## Table of volume per atom and density for crystals that contain protactinium

This table reports the volume per atom and density of 8 crystals that contain protactinium, calculated with PBEsol using VASP 6.6.1.

| crystal | structure | volume per atom (Å³) | density (g/cm³) |
|---|---|---|---|
| PaCl4 | I4_1/amd | 25.637 | 4.8 |
| PaBr4 | I4_1/amd | 30.390 | 6.0 |
| PaS2 | fluorite | 21.859 | 7.5 |
| PaBaO3 | cubic perovskite | 17.507 | 7.9 |
| PaSO | half-Heusler | 17.650 | 8.8 |
| PaO2 | fluorite | 13.066 | 11.1 |
| PaInRu2 | Heusler | 17.995 | 12.6 |
| PaC | rock salt | 15.910 | 12.7 |

At the upper end of the range of density lies PaC with 12.7 g/cm³, and at the lower end PaCl4 with 4.8 g/cm³. There is a general tendency for the volume per atom to be smaller where the density is higher.

An exception is PaInRu2: its density (12.6 g/cm³) is higher than that of PaBaO3 (7.9 g/cm³), yet its volume per atom, 17.995 Å³, is larger than that of PaBaO3 (17.507 Å³). Density is the mean atomic mass divided by the volume per atom. With the mass in u and the volume in Å³, multiplying by 1.6605 gives the density in g/cm³.